For 9 crystals that contain silicon, I calculated the formation energy and volume per atom with PBEsol in VASP, and the results are in the table below.

```
crystal	structure	formation energy (eV/atom)	volume per atom (Å³)
CaZn2Si2	P4/nmm	-0.301	17.61
ZrWSi	P-62m	-0.587	16.46
NiPtSi	I-4m2	-0.633	13.74
Mg3SiS	Imma	-0.458	21.28
TaNbW2Si5	Cm	-0.345	14.68
CoPtSi2	Pm	-0.717	13.10
Si10GeSn4C	Cm	0.264	21.78
Zn2SiO4	spinel	-2.014	9.71
Co2SiGe3	Pn-3m	-0.274	14.03
```

Looking at volume per atom, Si10GeSn4C comes out highest at 21.78 Å³ and Zn2SiO4 lowest at 9.71 Å³. There is a tendency for a larger volume per atom to come with a higher formation energy. Mg3SiS and Co2SiGe3 go the other way. The volume per atom is 21.28 Å³ for Mg3SiS and 14.03 Å³ for Co2SiGe3, so larger for Mg3SiS, but the formation energy of Mg3SiS is lower, −0.458 eV/atom against −0.274 eV/atom.